**The outward shift of the neighbours and maximum shift of a host atom of point defects in crystals that contain arsenic**

In the table below are the outward shift of the neighbours and maximum shift of a host atom of 17 point defects in crystals that contain arsenic. These values were not taken from elsewhere but calculated by us with PET-OMAD-S+D3(BJ) in UPET 0.3.1.

| crystal | crystal structure | defect | mean outward shift of neighbours (Å) | max. shift of a host atom (Å) |
|---|---|---|---|---|
| Ga3AlAs4 | P3m1 | Al-on-Ga antisite (site 1 of 3), cell of 32 atoms | 0.00 | 0.0 |
| AlGa2AsP2 | P3m1 | Al-on-Ga antisite (next to 3 As and 1 P), cell of 24 atoms | 0.00 | 0.0 |
| Ga2AsP | R3m | As-on-P antisite, cell of 28 atoms | 0.07 | 0.1 |
| In2AsP | Pmm2 | As-on-In antisite (site 4 of 6), cell of 24 atoms | -0.07 | 0.1 |
| AlIn5As6 | Cm | As-on-In antisite (site 1 of 5), cell of 36 atoms | -0.08 | 0.1 |
| PtSbAs | P2_13 | As-on-Pt antisite, cell of 48 atoms | 0.10 | 0.1 |
| GaB3SbAs3 | Pmm2 | B vacancy (site 2 of 3), cell of 31 atoms | -0.12 | 0.2 |
| Ca3Ag3AsP2 | P-62m | Ca vacancy, cell of 26 atoms | -0.04 | 0.2 |
| Sb2As2Te3Se3 | R3m | Te vacancy (site 2 of 3), cell of 29 atoms | -0.20 | 0.2 |
| Al2In3As2P3 | Cm | P-on-In antisite (site 2 of 3), cell of 30 atoms | -0.24 | 0.3 |
| AlGa2As3 | Cmc2_1 | Al vacancy, cell of 23 atoms | -0.25 | 0.4 |
| AlAs | Pa-3 | Al vacancy, cell of 31 atoms | -0.10 | 0.4 |
| Al6As3PN2 | P31m | N vacancy, cell of 35 atoms | 0.03 | 0.4 |
| Ga5As4P | Imm2 | Ga vacancy (next to 2 As and 2 P), cell of 29 atoms | -0.32 | 0.5 |
| Ga4As3P | Amm2 | As vacancy (site 1 of 2), −1.5% biaxial strain in the (001) plane, cell of 47 atoms | -0.37 | 0.5 |
| Ga2SbAs | P-4m2 | Ga vacancy, cell of 31 atoms | -0.40 | 0.5 |
| Al4SbAs2P | Pm | Al vacancy (next to 3 As and 1 Sb), cell of 31 atoms | -0.34 | 0.8 |

The outward shift of the neighbours ranges from -0.40 Å for the Ga vacancy in Ga2SbAs up to 0.10 Å for the As-on-Pt antisite in PtSbAs. In most cases, the crystals whose maximum shift of a host atom is larger are those whose outward shift of the neighbours is smaller. This tendency does not hold everywhere. The N vacancy in Al6As3PN2 has a larger maximum shift of a host atom than the As-on-In antisite in AlIn5As6 (0.4 Å against 0.1 Å), yet its outward shift of the neighbours of 0.03 Å is larger than the -0.08 Å of the As-on-In antisite in AlIn5As6.